Distance to the site's neighbours, change in volume per atom and maximum gap near the Fermi level of point defects in crystals that contain zinc

The table below lists distance to the site's neighbours, change in volume per atom and maximum gap near the Fermi level for 7 point defects in crystals that contain zinc, all calculated with r2SCAN in the unnamed plane-wave code.

```
crystal        crystal structure                      defect  mean distance to neighbours (Å)  change in volume (%)  max. gap near the Fermi level (eV)
MgZnW2O8                      P2   V-doped, cell of 48 atoms                           1.9210                -0.683                                2.95
ZnS                  zinc blende  Br-doped, cell of 32 atoms                           2.6653                 3.322                                2.55
MgZnO2                      P3m1  Cl-doped, cell of 36 atoms                           2.3950                 4.438                                2.15
Zn2TeSe                     P3m1   I-doped, cell of 36 atoms                           2.8474                 1.653                                1.10
Zn2CdTe3                    P3m1  Au-doped, cell of 24 atoms                           2.7236                 0.186                                1.09
Mg2ZnCd2HgTe6                 C2  Bi-doped, cell of 36 atoms                           3.0491                 2.205                                1.08
Zn5Cd2Se2S5                  R3m  Sb-doped, cell of 42 atoms                           2.6746                 1.634                                0.66
```

In most cases the crystal with the larger maximum gap near the Fermi level has the smaller distance to the site's neighbours. Compare I-doped Zn2TeSe with Sb-doped Zn5Cd2Se2S5: maximum gap near the Fermi level is 1.10 eV and 0.66 eV, distance to the site's neighbours is 2.8474 Å and 2.6746 Å. So I-doped Zn2TeSe has the larger maximum gap near the Fermi level but the larger distance to the site's neighbours. The distance to the site's neighbours runs from 1.9210 Å for V-doped MgZnW2O8 up to 3.0491 Å for Bi-doped Mg2ZnCd2HgTe6.